Density and lattice parameter a of crystals of space group P6_3/mmc that contain phosphorus

Each row is one of 6 crystals of space group P6_3/mmc that contain phosphorus. The columns give the density and lattice parameter a. These were calculated in SevenNet with SevenNet-0.

\begin{tabular}{lrr}
\hline
crystal & density (g/cm³) & a (Å) \\
\hline
CaCuP & 4.009 & 4.0262 \\
Na3P & 1.734 & 4.9750 \\
Ca3BPO3 & 2.604 & 5.1144 \\
Sr3BPO3 & 3.735 & 5.3080 \\
Pb3BPO3 & 7.939 & 5.3472 \\
K3P & 1.726 & 5.6965 \\
\hline
\end{tabular}

No clear tendency connects the lattice parameter a with the density in these crystals. The lattice parameter a ranges from 4.0262 Å for CaCuP to 5.6965 Å for K3P.